Computed mean nearest-neighbour distance and surface energy for films that contain magnesium

All entries are calculated values: the mean nearest-neighbour distance and surface energy of 11 films that contain magnesium, computed with PET-OMAD-S using UPET.

```
crystal           crystal structure    film  mean nearest-neighbour distance (Å)  surface energy (J/m²)
MgHg2SeS2(11-20)               P3m1   8.4 Å                               2.4695                   0.29
MgZnSe2(11-20)                 P3m1   6.2 Å                               2.4287                   0.40
MgCdSe2(10-10)               P6_3mc   7.5 Å                               2.5169                   0.44
Mg4CdS5(100)                  I-4m2   4.0 Å                               2.3737                   0.50
MgSiAs2(010)                 Pna2_1   8.4 Å                               2.3829                   0.59
Mg5ZnO6(100)                   C2/m  19.0 Å                               2.1018                   0.93
MgSiN2(11-20)                  P3m1   7.7 Å                               1.7713                   1.01
MgCu3(11-20)                   R-3m   6.8 Å                               2.4688                   1.16
Mg2ZnO3(001)                   C2/m   5.7 Å                               1.9805                   1.39
Mg2C(110)              antifluorite  11.5 Å                               2.2902                   1.39
MgGa2SiN4(100)                I-42m   9.1 Å                               1.8221                   3.20
```

Among these crystals, MgCdSe2(10-10) has the largest mean nearest-neighbour distance (2.5169 Å) and MgSiN2(11-20) the smallest mean nearest-neighbour distance (1.7713 Å). A larger mean nearest-neighbour distance is, for most entries, accompanied by a lower surface energy. This does not apply to every pair. MgCu3(11-20) has a larger mean nearest-neighbour distance than Mg4CdS5(100) (2.4688 Å and 2.3737 Å) and nevertheless a higher surface energy (1.16 J/m² and 0.50 J/m²).